Table of volume per atom, density and formation energy for crystals that contain indium

For 9 crystals that contain indium, the volume per atom, density and formation energy were calculated with r2SCAN using GPAW. The results are given in the table below. The mean atomic mass column was determined from the composition alone and did not depend on the calculations.

\begin{tabular}{lrrrr}
\hline
crystal & mean atomic mass (u) & volume per atom (Å³) & density (g/cm³) & formation energy (eV/atom) \\
\hline
YScInN3 (P3m1) & 48 & 12.8 & 6.27 & -1.3281 \\
NaInF2 (R-3m) & 44 & 14.9 & 4.89 & -2.3369 \\
InCu2 (P-3m1) & 81 & 15.6 & 8.57 & 0.2244 \\
GaInSe3 (P6\_3/mmc) & 84 & 24.9 & 5.63 & -0.5119 \\
In2CdGeAs4 (I-42m) & 89 & 26.8 & 5.54 & -0.2744 \\
InAuSe2 (P-4m2) & 117 & 27.7 & 7.03 & -0.3717 \\
GaIn3Sb2As2 (Cm) & 101 & 30.0 & 5.58 & -0.3102 \\
AlGaInSb3 (P3m1) & 96 & 30.9 & 5.16 & -0.2395 \\
AlGaInBiSb4 (I-4) & 113 & 33.9 & 5.55 & -0.0533 \\
\hline
\end{tabular}

In most cases, a higher mean atomic mass was accompanied by a larger volume per atom. Compared with AlGaInSb3, InAuSe2 had a higher mean atomic mass (117 u against 96 u) but a smaller volume per atom (27.7 Å³ against 30.9 Å³), contrary to the trend. Grouping the crystals showed that the 3 that contain antimony had an average volume per atom of 31.6 Å³, while the remaining ones had an average of 20.4 Å³. The volume per atom was largest for AlGaInBiSb4 (33.9 Å³) and smallest for YScInN3 (12.8 Å³). These results do not indicate whether every crystal can be made. Some of the structures exist only as theoretical proposals.